## Computed volume per atom and elastic constant C12 of crystals with the rock-salt structure

I calculated volume per atom and elastic constant C12 for 12 crystals with the rock-salt structure with PBE, using VASP 6.6.1. The results are collected in the table below.

```
crystal  volume per atom (Å³)  C12 (GPa)
TaN                      10.8     146.21
TiGe                     17.5      41.75
PrP                      25.1      13.03
YSb                      29.9      18.02
HfP                      17.9      37.87
InSb                     29.0      20.42
YP                       22.8      28.65
TbN                      14.8      67.80
CaO                      14.2      56.94
KF                       19.9      14.07
ScTe                     25.6      17.77
SnC                      13.8      79.51
```

Crystals with a larger volume per atom mostly have a lower elastic constant C12. This does not hold for YSb and PrP. Although YSb has the larger volume per atom (29.9 Å³ against 25.1 Å³), its elastic constant C12 of 18.02 GPa is higher than that of PrP, 13.03 GPa. I record a further deviation for InSb relative to KF: the volume per atom of InSb (29.0 Å³) is larger than that of KF (19.9 Å³), whereas the elastic constant C12 of InSb (20.42 GPa) is higher than that of KF (14.07 GPa). Of all the crystals, YSb has the largest volume per atom, at 29.9 Å³, and TaN has the smallest, at 10.8 Å³.